For 11 crystals of two elements, the mean nearest-neighbour distance and formation energy were calculated with PET-OMat-S using UPET, and the results are given in the table. The mean atomic mass listed in the table is obtained from the formula alone, not from the calculations.

| crystal | mean nearest-neighbour distance (Å) | formation energy (eV/atom) | mean atomic mass (u) |
|---|---|---|---|
| GeC4 (R3m) | 1.64 | 0.77 | 24.13 |
| Co3Re (Imm2) | 2.50 | 0.08 | 90.75 |
| NiRu2 (Immm) | 2.61 | 0.08 | 86.94 |
| Ge2Sn (P-3m1) | 2.55 | 0.04 | 87.99 |
| Ni3Cu (P-6m2) | 2.48 | 0.04 | 59.91 |
| Si11Ge (Cm) | 2.37 | 0.01 | 31.80 |
| FeNi5 (P-3m1) | 2.48 | -0.01 | 58.22 |
| Ta3Ga (Cmmm) | 2.78 | -0.09 | 153.14 |
| TaRe (Cmmm) | 2.75 | -0.20 | 183.58 |
| CrSe (NiAs type) | 2.69 | -0.28 | 65.48 |
| ZrRu (CsCl type) | 2.83 | -0.65 | 96.15 |

- A broad positive relation between mean atomic mass and mean nearest-neighbour distance is seen: the crystals with a higher mean atomic mass mostly show a larger mean nearest-neighbour distance.
- An exception to this tendency is provided by Co3Re and CrSe: Co3Re has the higher mean atomic mass of the two (90.75 u against 65.48 u), yet its mean nearest-neighbour distance (2.50 Å) is smaller than that of CrSe (2.69 Å).
- The largest mean nearest-neighbour distance in the table is found for ZrRu (2.83 Å), and the smallest mean nearest-neighbour distance for GeC4 (1.64 Å).